Data set: maximum atomic spin moment and surface energy of films with (100) faces

Each row holds one of 16 films with (100) faces, with its maximum atomic spin moment and surface energy as calculated by PBE in VASP 6.6.1.

```
crystal         crystal structure    film  max. spin moment of an atom (μB)  surface energy (J/m²)
Fe3C(100)                    Pnma  12.5 Å                               2.7                  2.945
ZrTiCoSi2(100)              I-4m2   5.7 Å                               0.5                  1.805
GdPdRuSi2(100)              I-4m2   8.2 Å                               6.8                  1.741
MnO2(100)                  rutile   4.5 Å                               2.8                  0.819
SrCo2SeC(100)                I4mm   3.6 Å                               0.0                  0.822
AlFeF5(100)                  Immm   7.2 Å                               3.7                  0.542
LiFeAs(100)                P4/nmm   3.8 Å                               2.1                  1.018
CaCo2As2(100)              I4/mmm   4.0 Å                               0.0                  0.947
CsFeMoP2(100)               I-4m2   7.9 Å                               2.2                  0.900
TiWO4(100)                   Imm2   6.0 Å                               0.7                  0.371
Mn2HgS3(100)                 Imm2   4.1 Å                               4.3                  0.304
ZrCoH3(100)                  Cmcm   7.1 Å                               0.8                  1.725
VAl3(100)                  I4/mmm   7.5 Å                               1.0                  1.909
CoCu(100)                    C2/m  16.4 Å                               1.7                  1.681
MnMo(100)                    Cmmm  10.9 Å                               3.5                  2.463
Fe2Ru(100)                   Fmmm   4.3 Å                               2.9                  2.601
```

The mean maximum atomic spin moment is 0.6 μB among the 5 crystals that contain cobalt and 3.0 μB among the others. The maximum atomic spin moment and the surface energy show no clear relation in this table.